**Crystals of space group P-6m2 that contain nitrogen and their calculated shear modulus and volume per atom**

Listed below are the calculated shear modulus and volume per atom of 15 crystals of space group P-6m2 that contain nitrogen. All values come from PET-OMat-S calculations carried out in UPET.

```
crystal    shear modulus (GPa)  volume per atom (Å³)
Ta2Nb3N5                 218.6                 11.04
TiNbVN3                  209.6                  9.86
TiTa4N5                  208.2                 10.74
Ti2Ta2VN5                199.1                 10.06
TaNb7N8                  176.7                 10.91
Zr2Ta2VN5                175.2                 11.02
TiTa2CN2                 173.3                 10.80
Nb5MoN6                  169.2                 10.78
Ta2CrCN2                 168.4                 10.29
W3Mo2N5                  130.2                 10.30
ZrTa2N3                  127.8                 11.46
ZrVN2                    113.0                 10.31
Zr2Hf2CN3                110.9                 12.72
Cr2W3N5                   89.3                  9.68
MgSnN2                    62.2                 13.33
```

In this set of crystals, the volume per atom does not follow the shear modulus in any recognizable way. The highest shear modulus in the table belongs to Ta2Nb3N5, at 218.6 GPa, and the lowest to MgSnN2, at 62.2 GPa. The mean shear modulus is 197.6 GPa for the 4 crystals that contain titanium and 140.1 GPa for the others. Although the shear modulus of ZrVN2 (113.0 GPa) is close to that of Zr2Hf2CN3 (110.9 GPa), their volume per atom differs clearly: 10.31 Å³ against 12.72 Å³.